**Summary of mean nearest-neighbour distance and elastic constant C12 for crystals of space group P3m1**

For 9 crystals of space group P3m1 we calculated the mean nearest-neighbour distance and elastic constant C12 with PET-OMat-S+D3(BJ), running UPET, and the results are summarised below.

| crystal | mean nearest-neighbour distance (Å) | C12 (GPa) |
|---|---|---|
| Ga4In4Se5S3 | 2.53 | 23 |
| GaInBP3 | 2.19 | 54 |
| HgCdTe2 | 2.83 | 36 |
| In2SeS | 2.60 | 24 |
| Sc2Ga3InN6 | 2.18 | 126 |
| Bi2TeSe | 3.02 | 26 |
| Al3SbAs2 | 2.49 | 41 |
| Ga3AsN4 | 1.96 | 103 |
| Zn3Te2Se | 2.54 | 38 |

Bi2TeSe has the largest mean nearest-neighbour distance in the table (3.02 Å), and Ga3AsN4 the smallest mean nearest-neighbour distance (1.96 Å). In most cases a crystal with a higher elastic constant C12 has a smaller mean nearest-neighbour distance. One exception is HgCdTe2, whose elastic constant C12 of 36 GPa is higher than the 23 GPa of Ga4In4Se5S3, whilst its mean nearest-neighbour distance, 2.83 Å, is larger than 2.53 Å.